Calculations with PET-OMAD-S in UPET supply the lattice parameter c, formation energy and Young's modulus of 9 crystals of the NiAs type, which the following table sets side by side.

\begin{tabular}{lrrr}
\hline
crystal & c (Å) & formation energy (eV/atom) & Young's modulus (GPa) \\
\hline
MoP & 6.53 & -0.672 & 314.8 \\
NbP & 6.68 & -1.038 & 261.8 \\
GaN & 5.04 & -0.041 & 165.9 \\
PtSi & 5.28 & -0.616 & 152.9 \\
AlAs & 5.93 & -0.262 & 75.4 \\
PdTe & 5.60 & -0.353 & 67.2 \\
BiSb & 7.74 & 0.070 & 45.5 \\
InAs & 6.83 & -0.020 & 42.9 \\
GaAs & 6.28 & -0.024 & 32.8 \\
\hline
\end{tabular}

Crystals with a higher Young's modulus mostly have a lower formation energy. With a Young's modulus of 165.9 GPa, GaN outranks PdTe at 67.2 GPa. Its formation energy, however, comes out higher: -0.041 eV/atom for GaN against -0.353 eV/atom for PdTe. The highest formation energy belongs to BiSb (0.070 eV/atom) and the lowest to NbP (-1.038 eV/atom).